15 sheets that contain selenium. Columns: band gap, mean nearest-neighbour distance and effective electron mass. Values calculated with r2SCAN, run in VASP.

```
crystal	band gap (eV)	mean nearest-neighbour distance (Å)	electron mass (mₑ)
Bi2Sb2TeSe5	0.88	2.88	0.128
BiAs5Te7Se2	0.64	2.69	0.151
Ga2In2SeS3	2.30	2.39	0.226
Pb8Te3SeS4	1.52	2.78	0.256
W2SeS3	1.84	2.43	0.312
Ga8TeSe3S4	2.42	2.41	0.344
W2TeSe3	1.50	2.57	0.354
HfSe2	1.04	2.67	0.369
WMo3Se6S2	1.57	2.47	0.449
Al8Te4SeS3	1.58	2.50	0.458
Mo4TeSeS6	1.60	2.44	0.479
Mo4TeSe4S3	1.52	2.47	0.512
In3BiTe3Se3	0.44	2.78	0.517
W2Mo2Te4SeS3	1.22	2.53	0.526
ZrSn2Se6	0.64	2.70	0.526
```

In most rows a larger mean nearest-neighbour distance goes with a smaller band gap. Pb8Te3SeS4 and HfSe2 go against the trend. Mean nearest-neighbour distance: 2.78 Å and 2.67 Å. Band gap: 1.52 eV and 1.04 eV, so the band gap of Pb8Te3SeS4 is larger. Range of mean nearest-neighbour distance: from 2.39 Å for Ga2In2SeS3 to 2.88 Å for Bi2Sb2TeSe5.